**Crystals that contain nickel: density of states near the Fermi level, volume per atom and Fermi velocity**

For 12 crystals that contain nickel, the density of states near the Fermi level, volume per atom and Fermi velocity were calculated with PBE in SIESTA 5.4.2, and the results are collected below.

```
crystal            DOS within 0.2 eV of the Fermi level (states/eV per atom)  volume per atom (Å³)  mean Fermi velocity (×10⁵ m/s)
Ni2PF (P3m1)                                                             0.7                12.555                             1.7
FeNiAuPt (Pmmm)                                                          0.9                14.329                             2.7
Ni2Mo (Immm)                                                             0.7                12.272                             3.7
NiW (R-3m)                                                               1.1                13.874                             4.1
NiMo (WC type)                                                           1.0                13.395                             4.2
NiCu2Ag (F-43m)                                                          0.5                13.118                             5.7
Ni2CuSn (Heusler)                                                        0.6                13.608                             5.8
NiSb (NiAs type)                                                         0.6                17.830                             6.0
AlNi (R-3m)                                                              0.4                12.627                             6.1
NiCuAuSn (F-43m)                                                         0.5                15.869                             6.2
NiSi (NiAs type)                                                         0.4                13.011                             6.9
NiSi2 (fluorite)                                                         0.3                13.618                             7.0
```

Among these crystals, NiSi2 has the lowest density of states near the Fermi level, 0.3 states/eV per atom, and NiW the highest, 1.1 states/eV per atom. The Fermi velocity and the density of states near the Fermi level largely run against each other: a higher Fermi velocity usually comes with a lower density of states near the Fermi level. NiW and Ni2PF provide a counterexample. The Fermi velocity of NiW is higher (4.1 ×10⁵ m/s against 1.7 ×10⁵ m/s), but the density of states near the Fermi level of NiW is higher (1.1 states/eV per atom against 0.7 states/eV per atom).